Here we collect substitution energy, change in volume per atom, density of states near the Fermi level and distance to the site's neighbours of 10 point defects in crystals that contain tungsten, each value calculated with r2SCAN using VASP.

\begin{tabular}{lrrrrrr}
\hline
crystal & crystal structure & defect & substitution energy (eV) & change in volume (\%) & DOS within 0.4 eV of the Fermi level (states/eV per atom) & mean distance to neighbours (Å) \\
\hline
Ti3WSi4 & Pmm2 & Sc-doped, cell of 32 atoms & 0.5 & 1.29 & 0.5 & 2.838 \\
HfW2 & cubic Laves & Sc-doped, cell of 24 atoms & 0.7 & 0.12 & 0.5 & 3.185 \\
W2C & P-31m & S-doped, cell of 27 atoms & 2.2 & 3.12 & 0.4 & 2.360 \\
W2MoN3 & P-6m2 & Ti-doped, cell of 24 atoms & -4.5 & -0.55 & 0.4 & 2.164 \\
TaWMoP3 & P3m1 & Zr-doped, cell of 24 atoms & -0.7 & 1.29 & 0.4 & 2.584 \\
WSiC2 & P6\_3mc & Al-doped, cell of 32 atoms & -0.1 & 1.02 & 0.4 & 2.025 \\
GaW3 & Pm-3n & Zn-doped, cell of 32 atoms & 0.5 & -0.10 & 0.3 & 2.772 \\
ThWB4 & Cmmm & La-doped, cell of 24 atoms & 0.4 & 0.37 & 0.3 & 2.927 \\
W2MoSi6 & Fmmm & In-doped, cell of 27 atoms & 2.3 & 2.55 & 0.2 & 2.704 \\
WSi2 & I4/mmm & Sc-doped, cell of 27 atoms & 0.8 & 1.82 & 0.2 & 2.669 \\
\hline
\end{tabular}

The change in volume per atom is largest for S-doped W2C (3.12 %) and smallest for Ti-doped W2MoN3 (-0.55 %). The table shows the change in volume per atom mostly following the substitution energy: higher substitution energy, larger change in volume per atom. Compare Sc-doped HfW2 with Zr-doped TaWMoP3: the substitution energy of Sc-doped HfW2 is higher (0.7 eV against -0.7 eV), and still its change in volume per atom is smaller, at 0.12 % against 1.29 %. Each defect is neutral, and its energy counts atoms exchanged with the pure elements.